Below are 14 crystals of space group P4/mmm that contain copper. For each one the table gives the Fermi velocity and formation energy, as calculated with r2SCAN in the unnamed plane-wave code.

\begin{tabular}{lrr}
\hline
crystal & mean Fermi velocity (×10⁵ m/s) & formation energy (eV/atom) \\
\hline
MgZn2Cu & 12.33 & -0.073 \\
In2Cu & 11.97 & 0.040 \\
GaCuTeSe & 7.37 & -0.175 \\
Al2CoCu & 7.25 & -0.411 \\
CuPd2Sn & 6.99 & -0.321 \\
InNiCu2 & 6.29 & -0.017 \\
NbAlCu2 & 5.16 & -0.148 \\
LiNiCu2 & 5.04 & 0.032 \\
CuPbS2 & 5.04 & -0.177 \\
AlNi2Cu & 4.72 & -0.388 \\
La2CuAg & 4.21 & -0.190 \\
CoCuW2 & 4.05 & 0.516 \\
Ta2AlCu & 3.76 & -0.087 \\
Hf2CoCu & 3.56 & -0.177 \\
\hline
\end{tabular}

In this table, Fermi velocity and formation energy show no clear relation to each other. Of all entries, CoCuW2 has the highest formation energy at 0.516 eV/atom, and Al2CoCu has the lowest formation energy at -0.411 eV/atom.